Here are 14 crystals of three elements together with their minimum direct gaps. These values are calculated, not measured: the method is LDA, and the program is GPAW 26.7.0. Keep in mind that the geometries come from an earlier relaxation with PBEsol. One column is different: the mean atomic mass is simply taken from the formula of each crystal.

<table>
<tr><th>crystal</th><th>structure</th><th>minimum direct gap (eV)</th><th>mean atomic mass (u)</th></tr>
<tr><td>Mg2TiO4</td><td>I-42d</td><td>4.3</td><td>22.9</td></tr>
<tr><td>Al7InN8</td><td>Pm</td><td>2.9</td><td>26.0</td></tr>
<tr><td>Ti3GeO8</td><td>Cm</td><td>2.6</td><td>28.7</td></tr>
<tr><td>GaAlN2</td><td>Pmc2_1</td><td>3.1</td><td>31.2</td></tr>
<tr><td>Ti2SnO6</td><td>C222</td><td>3.5</td><td>34.5</td></tr>
<tr><td>Ge3SnO8</td><td>C2/m</td><td>0.9</td><td>38.7</td></tr>
<tr><td>Si3Sn3N8</td><td>P-6</td><td>1.4</td><td>39.5</td></tr>
<tr><td>Mg2SeS</td><td>R3m</td><td>2.5</td><td>39.9</td></tr>
<tr><td>ScInN2</td><td>Pmma</td><td>1.1</td><td>46.9</td></tr>
<tr><td>HfGeO4</td><td>P2/c</td><td>3.5</td><td>52.5</td></tr>
<tr><td>ScBiO3</td><td>P4mm</td><td>2.3</td><td>60.4</td></tr>
<tr><td>CuAg3S2</td><td>Ibam</td><td>1.4</td><td>75.2</td></tr>
<tr><td>InAlSb2</td><td>Pmc2_1</td><td>0.4</td><td>96.3</td></tr>
<tr><td>Tl2SnSe3</td><td>P-1</td><td>0.6</td><td>127.4</td></tr>
</table>

Now compare minimum direct gap with mean atomic mass. On the whole, the crystals with a larger minimum direct gap are the ones whose mean atomic mass is lower. A departure from this is found for HfGeO4 and Ge3SnO8. Although the minimum direct gap of HfGeO4 is larger (3.5 eV versus 0.9 eV), its mean atomic mass is higher (52.5 u versus 38.7 u). Ti2SnO6 and Al7InN8 also go against the tendency. The minimum direct gap of Ti2SnO6 is larger (3.5 eV versus 2.9 eV), and still the mean atomic mass of Ti2SnO6, at 34.5 u, is higher than that of Al7InN8, at 26.0 u.